**Calculated volume per atom and Poisson's ratio for crystals of space group I-4m2**

The table lists the volume per atom and Poisson's ratio of 13 crystals of space group I-4m2, calculated with PBEsol in SIESTA 5.4.2.

```
crystal     volume per atom (Å³)  Poisson's ratio
MnAuSb                      21.5            0.399
Mg2Cd3TeS4                  25.8            0.379
Mg3Hg2Se5                   28.0            0.373
Zn2Cd3TeS4                  24.3            0.370
Mg7Se2S5                    24.1            0.360
In5As2N3                    20.3            0.358
NbAlO4                      11.5            0.339
In3As2P                     27.7            0.297
In3AsP2                     26.8            0.293
AlIn2Sb3                    33.0            0.283
Al3As2P                     22.3            0.268
AlGa2Sb3                    29.3            0.256
AlGa2As3                    23.1            0.254
```

The Poisson's ratio is highest for MnAuSb, at 0.399, and lowest for AlGa2As3, at 0.254. Knowing the volume per atom of a crystal in this table tells little about its Poisson's ratio. Mg3Hg2Se5 and In3As2P have nearly the same volume per atom, 28.0 Å³ and 27.7 Å³, but clearly different Poisson's ratios: 0.373 and 0.297.